## Mean nearest-neighbour distance, density, formation energy and minimum direct gap calculated for crystals that contain oxygen

The following table reports calculated mean nearest-neighbour distance, density, formation energy and minimum direct gap for 9 crystals that contain oxygen, obtained with HSE06 in VASP.

| crystal | structure | mean nearest-neighbour distance (Å) | density (g/cm³) | formation energy (eV/atom) | minimum direct gap (eV) |
|---|---|---|---|---|---|
| InBiO3 | Cm | 2.09 | 7.52 | -1.36 | 4.62 |
| Sr2AgAuO4 | C2/m | 2.16 | 7.18 | -1.54 | 3.06 |
| GaBiO3 | Cm | 1.95 | 8.23 | -1.56 | 4.22 |
| ZnAlNO | Pmc2_1 | 1.87 | 4.58 | -1.61 | 3.85 |
| VCuO3 | R-3 | 1.80 | 5.29 | -1.78 | 1.80 |
| SrCaSn2O6 | P4/mmm | 2.18 | 5.81 | -2.23 | 3.44 |
| LiInSi2O6 | C2/c | 1.70 | 4.01 | -2.57 | 5.82 |
| ZrSiO4 | F-43m | 1.67 | 2.19 | -3.19 | 6.41 |
| LaAlO3 | cubic perovskite | 2.04 | 6.59 | -3.50 | 5.05 |

The density ranges from 2.19 g/cm³ for ZrSiO4 to 8.23 g/cm³ for GaBiO3. For the majority of entries, a crystal whose density is higher than that of another also has a larger mean nearest-neighbour distance. Comparing GaBiO3 and SrCaSn2O6 shows a deviation from this behaviour, since GaBiO3 combines a higher density (8.23 g/cm³ against 5.81 g/cm³) with a mean nearest-neighbour distance that is smaller (1.95 Å against 2.18 Å).